# Work function and density of states near the Fermi level of films that contain tantalum

Using CP2K with PBEsol, we obtained the work function and density of states near the Fermi level of 15 films that contain tantalum, listed in the table below. The crystal structures had been relaxed with PBE before these calculations.

```
crystal              crystal structure                     film  work function (eV)  DOS within 0.2 eV of the Fermi level (states/eV per atom)
ZrHf2TaSi4(100)                      –  11 Å, Ta at the surface                4.33                                                      0.439
TiTaS2(100)                       Imm2                    9.8 Å                3.89                                                      0.918
TaNi3(100)                        Pmmn                   10.6 Å                5.05                                                      0.600
Ta5Nb10As6N9(10-10)                  –   7 Å, As at the surface                4.37                                                      0.534
TaV4(110)                         C2/m                    4.1 Å                4.32                                                      1.964
TaNbW3(110)                       I4mm                    9.1 Å                4.75                                                      0.774
TaNbTc2(110)                   Heusler                    9.0 Å                4.89                                                      0.809
TaMoN(100)                      P4/nmm                    7.7 Å                4.06                                                      0.683
Ta3SiGe5(001)                       C2                   20.3 Å                4.73                                                      0.478
TaW2MoN4(11-20)                   P3m1                    7.2 Å                4.50                                                      0.584
TaNbC2(11-20)                     R-3m                    4.7 Å                4.35                                                      0.580
TaWN2(11-20)                     P-6m2                    4.4 Å                4.13                                                      0.844
Ta5Nb2B7(110)                        –  11 Å, Nb at the surface                4.24                                                      0.496
TaB(110)                             –  11 Å, Ta at the surface                4.49                                                      0.541
TaNbRu2(110)                    P4/mmm                    6.5 Å                4.88                                                      0.850
```

In these data, the work function does not follow the density of states near the Fermi level in any clear way.